For 15 crystals of space group Amm2 that contain tin, density and shear modulus were computed with SevenNet-l3i5, using SevenNet, and are collected below.

```
crystal	density (g/cm³)	shear modulus (GPa)
V3Mn3Sn2	7.91	43
Ba3ZrSnPbO9	6.94	78
Ni4CuAuSn2	10.69	30
Cr3Fe3Sn2	8.48	44
Cu4AgAu3Sn4	10.50	17
KSn2BiO6	6.83	67
Co3Cu3Sn2	9.26	31
KScSn2O6	5.04	49
Ba2Ti4SnPbO12	5.52	37
NiCu4Au3Sn4	10.61	19
Si3SnC4	4.41	113
Mn3Ni3Sn2	8.76	42
Cu4Au3PdSn4	10.72	18
Cu5AgSn2	8.97	19
BaSn2PbO6	7.76	71
```

Set side by side, shear modulus and density mostly run against each other, a higher shear modulus going with a lower density. Not every pair follows the tendency. The shear modulus of Ba3ZrSnPbO9 is higher than that of KScSn2O6 (78 GPa versus 49 GPa), while its density of 6.94 g/cm³ is higher than the 5.04 g/cm³ of KScSn2O6. Averaged over the 4 crystals that contain gold, the density is 10.63 g/cm³. The remaining crystals average 7.26 g/cm³.